## Computed ionisation energy, minimum direct gap, surface energy and electron affinity of films with (11-20) faces

We report ionisation energy, minimum direct gap, surface energy and electron affinity of 11 films with (11-20) faces, all computed with PBE using VASP.

```
crystal          crystal structure    film  ionisation energy (eV)  minimum direct gap (eV)  surface energy (J/m²)  electron affinity (eV)
NaSbSeS(11-20)                 R3m   8.1 Å                    4.50                     1.65                    0.2                     3.0
RbScO2(11-20)             P6_3/mmc   6.6 Å                    3.29                     2.30                    0.5                     1.0
ZnCdBrN(11-20)                 R3m   6.9 Å                    5.27                     0.61                   −0.1                     4.7
ScH2Cl(11-20)               P6/mmm   7.1 Å                    5.42                     1.16                    0.4                     4.3
CdS(11-20)                wurtzite  12.6 Å                    6.07                     1.63                    0.3                     4.4
Ga2SbAs(11-20)                 R3m   6.4 Å                    4.78                     0.49                    0.5                     4.6
CaBe2CS(11-20)                P3m1   6.9 Å                    3.49                     1.97                    0.5                     1.5
Zn3CdO4(11-20)                P3m1   6.7 Å                    5.93                     1.10                    0.7                     4.8
ZnCdTeSe(11-20)               P3m1   4.4 Å                    5.78                     2.32                    0.2                     3.5
AlB3N4(11-20)                 P3m1   5.4 Å                    5.47                     2.57                    0.1                     3.0
In2SbP(11-20)                  R3m   8.9 Å                    4.84                     0.86                    0.3                     4.0
```

Among these crystals, AlB3N4(11-20) shows the largest minimum direct gap and Ga2SbAs(11-20) the smallest, with 2.57 eV and 0.49 eV. Where the minimum direct gap is larger, the electron affinity is usually smaller. The trend does not hold for CdS(11-20) and In2SbP(11-20): with a larger minimum direct gap (1.63 eV against 0.86 eV), CdS(11-20) has a larger electron affinity (4.4 eV against 4.0 eV).